**Calculated work function and density of states near the Fermi level of films that contain silicon**

Shown below are 9 films that contain silicon with their work function and density of states near the Fermi level. All values were calculated with PBE using SIESTA 5.4.2. The crystal structures had been relaxed with PBEsol before these calculations.

```
crystal         crystal structure    film  work function (eV)  DOS within 0.2 eV of the Fermi level (states/eV per atom)
NiPdSi4(11-20)               R-3m   7.9 Å                 4.6                                                      0.277
CoPtSi2(010)               Pmc2_1  11.8 Å                 4.5                                                      0.312
PtSi(100)                    Pnma   8.4 Å                 4.9                                                      0.346
PdSi(010)                    Pnma   6.9 Å                 4.5                                                      0.357
NiPdSi2(100)               Pmn2_1   5.1 Å                 4.4                                                      0.375
VReSi4(100)                  C2/m  11.5 Å                 4.4                                                      0.522
ScSi(001)                    Cmcm   7.3 Å                 3.3                                                      0.648
HfTiSi(001)                  Cmcm   4.3 Å                 3.4                                                      0.772
VRuSi(110)           half-Heusler   4.0 Å                 4.1                                                      1.417
```

There is a tendency for the density of states near the Fermi level to be lower where the work function is larger. VRuSi(110) and ScSi(001) go against this tendency. The work function of VRuSi(110) is larger (4.1 eV against 3.3 eV), while its density of states near the Fermi level is higher: 1.417 states/eV per atom against 0.648 states/eV per atom. Among these crystals, the work function is largest for PtSi(100) and smallest for ScSi(001), at 4.9 eV and 3.3 eV respectively.